### Calculated ionisation energy and band gap of films with (010) faces

For this report I calculated the ionisation energy and band gap of 9 films with (010) faces, using r2SCAN+rVV10 in VASP 6.6.1, and the results are gathered in the table below. Prior to the calculations reported here, each structure was relaxed with PBEsol.

| crystal | crystal structure | film | ionisation energy (eV) | band gap (eV) |
|---|---|---|---|---|
| CaMgSi(010) | – | 9 Å, Mg at the surface | 3.43 | 0.457 |
| Ge4SnTe5(010) | Cm | 8.4 Å | 4.66 | 0.631 |
| Al3InBi3As(010) | Cm | 8.9 Å | 4.73 | 0.807 |
| Ge3TeSeS(010) | Cm | 7.9 Å | 4.97 | 0.898 |
| Ga5Sb4As(010) | Cm | 4.3 Å | 5.08 | 1.224 |
| AlGaInN3(010) | Cm | 14.7 Å | 5.43 | 1.597 |
| MgCd2Te3(010) | Imm2 | 13.7 Å | 5.83 | 2.088 |
| Na2LiN3O6(010) | Imm2 | 5.1 Å | 5.30 | 2.771 |
| SiGeO4(010) | Cmmm | 6.1 Å | 8.38 | 3.101 |

Looking at the band gap, the two ends of the range are SiGeO4(010) at 3.101 eV and CaMgSi(010) at 0.457 eV. Broadly speaking, the band gap and the ionisation energy rise together, though there are some exceptions. Na2LiN3O6(010) and AlGaInN3(010) are a case where the tendency fails, since Na2LiN3O6(010) has the larger band gap (2.771 eV compared with 1.597 eV) but an ionisation energy that is lower (5.30 eV compared with 5.43 eV).